### Calculated minimum direct gap, volume per atom and density for crystals that contain carbon

The minimum direct gap, volume per atom and density of 16 crystals that contain carbon are tabulated below. I obtained them from calculations with r2SCAN, carried out in VASP. Mean atomic masses are taken from the formulas, not from the calculations.

```
crystal   structure  minimum direct gap (eV)  volume per atom (Å³)  mean atomic mass (u)  density (g/cm³)
SrP2C          R-3m                    1.173                 30.83                 40.39            2.175
Ca4CI4       I4/mmm                    0.420                 29.83                 75.55            4.205
Ba2Li2CS      P-6m2                    0.882                 21.93                 55.44            4.197
SrLi4CS       P-6m2                    1.343                 17.54                 22.78            2.157
HfC          P6_3mc                    1.158                 15.57                 95.25           10.158
CaCN2          R-3m                    4.837                 14.56                 20.03            2.284
Ga4CO4       Cmc2_1                    3.195                 13.67                 39.43            4.791
CaPbC2O6        R-3                    4.791                 13.35                 36.73            4.568
Si3GeC2          Cc                    0.429                 13.26                 30.15            3.775
Hf3Si5C8        P-4                    0.803                 12.27                 48.25            6.532
LiAlC      P6_3/mmc                    2.167                 11.99                 15.31            2.121
Al4CN2O       I-42m                    3.020                 10.77                 20.49            3.159
Al2CO         P-6m2                    2.454                 10.39                 20.49            3.275
SiC2           Imm2                    2.137                  8.76                 17.37            3.293
CO2          P6_422                    7.044                  8.07                 14.67            3.017
CO2           I-42d                    8.838                  7.61                 14.67            3.199
```

The data show a positive link between volume per atom and mean atomic mass, although some crystals may not follow it. Not every crystal fits. Compared with Hf3Si5C8, SrLi4CS has a larger volume per atom (17.54 Å³ versus 12.27 Å³) but a lower mean atomic mass (22.78 u versus 48.25 u). Of all entries, SrP2C shows the largest volume per atom (30.83 Å³), while CO2 (I-42d) shows the smallest volume per atom (7.61 Å³). Crystals that contain oxygen (6 of them) average 10.64 Å³ in volume per atom, while the remaining ones average 17.65 Å³.